Table contents: formation energy and band gap of 8 crystals of space group P4/n that contain oxygen, from PBEsol calculations performed with VASP 6.6.1. The mean atomic mass is not a calculated quantity. It follows directly from the chemical formula.

```
crystal     formation energy (eV/atom)  mean atomic mass (u)  band gap (eV)
LaScAlBiO6                      -2.894                 51.58           2.56
VPO5                            -2.332                 23.13           1.98
MoSO6                           -1.358                 28.00           1.33
CrPO5                           -2.016                 23.28           1.09
Y2ReO5                          -2.912                 55.50           0.79
La2ReO5                         -2.891                 68.00           0.78
Sc2ReO5                         -2.716                 44.51           0.65
MoPO5                           -2.124                 29.56           0.55
```

The data show a general trend of mean atomic mass falling with increasing formation energy. Compared with VPO5, MoSO6 has a higher formation energy (-1.358 eV/atom against -2.332 eV/atom), while its mean atomic mass is higher (28.00 u against 23.13 u).

MoSO6 has the highest formation energy in the table (-1.358 eV/atom), and Y2ReO5 has the lowest formation energy (-2.912 eV/atom). The formation energy averages -2.840 eV/atom over the 3 entries that contain rhenium and -2.145 eV/atom over all other entries. The homologous series Sc2ReO5 -2.716 eV/atom, Y2ReO5 -2.912 eV/atom, La2ReO5 -2.891 eV/atom shows no uniform trend in formation energy.